Films with (010) faces: minimum direct gap and ionisation energy

Listed below are 10 films with (010) faces with their minimum direct gap and ionisation energy. The values were calculated in CP2K at the LDA level. All crystals were taken in structures that had already been relaxed with PBEsol.

\begin{tabular}{lrrrr}
\hline
crystal & crystal structure & film & minimum direct gap (eV) & ionisation energy (eV) \\
\hline
CsInTe3(010) & P2\_1/c & 13.3 Å & 1.10 & 4.4 \\
Si4GeC(010) & Cm & 3.6 Å & 1.28 & 5.2 \\
Sc3AlN4(010) & C2/m & 6.2 Å & 1.23 & 3.8 \\
Al2In2As3P(010) & Cm & 4.1 Å & 1.94 & 5.5 \\
ZnGeN2(010) & P2\_1/c & 12.7 Å & 1.63 & 6.2 \\
Cd3HgTe4(010) & Cm & 6.9 Å & 1.69 & 5.5 \\
CsI3(010) & Pnma & 6.8 Å & 1.88 & 6.0 \\
Al3InBi3As(010) & Cm & 11.1 Å & 0.69 & 4.7 \\
Al2GaIn3As3P3(010) & Cm & 12.3 Å & 1.21 & 5.3 \\
Ga2S3(010) & Cc & 6.4 Å & 1.94 & 6.1 \\
\hline
\end{tabular}

The ionisation energy tended to follow the minimum direct gap. Crystals whose minimum direct gap was larger generally showed a higher ionisation energy. The tendency did not hold for Al2In2As3P(010) and ZnGeN2(010). Al2In2As3P(010) had a minimum direct gap of 1.94 eV and an ionisation energy of 5.5 eV, while ZnGeN2(010) had 1.63 eV and 6.2 eV, so the larger minimum direct gap came with the lower ionisation energy. The values for Sc3AlN4(010) and Al3InBi3As(010) did not follow the tendency either. The minimum direct gap was 1.23 eV for Sc3AlN4(010) and 0.69 eV for Al3InBi3As(010), so it was larger for Sc3AlN4(010), and yet the ionisation energy of Sc3AlN4(010), at 3.8 eV, was lower than the 4.7 eV of Al3InBi3As(010). The ionisation energy ranged from 3.8 eV for Sc3AlN4(010) to 6.2 eV for ZnGeN2(010). The 4 crystals that contain aluminium had a mean ionisation energy of 4.8 eV, the others one of 5.6 eV.